## Results for films that contain tin, ionisation energy and surface energy relative to the bulk and H2

This table covers 6 films that contain tin. For each, the ionisation energy and surface energy relative to the bulk and H2 were computed with PBE. VASP was used.

| crystal | crystal structure | film | ionisation energy (eV) | surface energy against bulk and H2 (J/m²) |
|---|---|---|---|---|
| GeSn(010) | Imm2 | 13.1 Å, H-capped | 4.390 | 0.411 |
| Si2Sn(100) | I-4m2 | 6.2 Å, H-capped | 4.639 | 0.198 |
| Ge4Sn(100) | C2/m | 18.2 Å, H-capped | 4.335 | 0.392 |
| Si2GeSn(11-20) | R3m | 4.1 Å, H-capped | 5.041 | 0.154 |
| Si3Sn(10-10) | P-3m1 | 3.5 Å, H-capped | 4.701 | 0.130 |
| Si3Ge2Sn(100) | Imm2 | 4.1 Å, H-capped | 4.849 | 0.212 |

At the top of the range in ionisation energy stands Si2GeSn(11-20), with 5.041 eV. At the bottom stands Ge4Sn(100), with 4.335 eV. The ionisation energy and the surface energy relative to the bulk and H2 tend to move in opposite directions. A higher ionisation energy is mostly found with a lower surface energy relative to the bulk and H2. GeSn(010) is an exception. Its ionisation energy is higher than that of Ge4Sn(100) (4.390 eV against 4.335 eV). Yet its surface energy relative to the bulk and H2, 0.411 J/m², is higher than that of Ge4Sn(100), 0.392 J/m².